We calculated band gaps for 10 crystals with the cubic perovskite structure with HSE06@PBE, using GPAW, and put the results in the table below. Before any of this, the crystal structures were relaxed using r2SCAN. The mean atomic mass is fixed by the formula alone and isn't an output of the calculations.

| crystal | mean atomic mass (u) | band gap (eV) |
|---|---|---|
| CaTlBr3 | 96.83 | 4.3 |
| KPbCl3 | 70.53 | 2.8 |
| CsCdCl3 | 70.33 | 3.0 |
| PbZrO3 | 69.28 | 3.5 |
| BaSnO3 | 60.81 | 2.5 |
| NaCaBr3 | 60.56 | 4.1 |
| CsCdF3 | 60.46 | 5.3 |
| SrZrO3 | 45.37 | 5.2 |
| YAlO3 | 32.78 | 4.7 |
| KZnF3 | 32.29 | 6.4 |

The largest band gap in the table belongs to KZnF3, at 6.4 eV, and the smallest to BaSnO3, at 2.5 eV. Crystals with a larger band gap mostly have a lower mean atomic mass. It doesn't hold for CaTlBr3 compared with BaSnO3. Its band gap is larger (4.3 eV against 2.5 eV), yet its mean atomic mass, at 96.83 u, is higher than that of BaSnO3, at 60.81 u.